The Poisson's ratio and minimum optical phonon frequency of crystals that contain phosphorus

This table collects calculated Poisson's ratio and minimum optical phonon frequency for 10 crystals that contain phosphorus. The calculations were carried out in CP2K 2026.2 with LDA.

| crystal | structure | Poisson's ratio | min. optical phonon at Γ (cm⁻¹) |
|---|---|---|---|
| GaAlP2 | R3m | 0.254 | 91.8 |
| In2PBr | R3m | 0.330 | 25.4 |
| Al4SbAsP2 | Pmm2 | 0.262 | 72.0 |
| GaB3P2N2 | P-6m2 | 0.341 | 28.6 |
| AlGa2As2P | P3m1 | 0.249 | 57.9 |
| In2PBr | Pmn2_1 | 0.256 | 30.4 |
| Sn3P4 | P6_3/m | 0.351 | -141.2 |
| AlIn3Sb3P | R3m | 0.288 | 42.2 |
| In3As2P | I-4m2 | 0.297 | 49.4 |
| In3Sb2P | Imm2 | 0.292 | 41.3 |

There is a general tendency for the Poisson's ratio to be lower where the minimum optical phonon frequency is higher. In3As2P goes against this. Its minimum optical phonon frequency is higher than that of In2PBr (Pmn2_1) (49.4 cm⁻¹ against 30.4 cm⁻¹), yet its Poisson's ratio is higher (0.297 against 0.256).

Taking the 4 crystals that contain aluminium on their own gives a mean minimum optical phonon frequency of 66.0 cm⁻¹, while the rest of the table averages 5.7 cm⁻¹. Of the crystals in the table, GaAlP2 has the highest minimum optical phonon frequency (91.8 cm⁻¹) and Sn3P4 has the lowest minimum optical phonon frequency (-141.2 cm⁻¹).

Negative values in this table should be read as imaginary phonon frequencies. Where one appears, the structure is not stable in the form considered.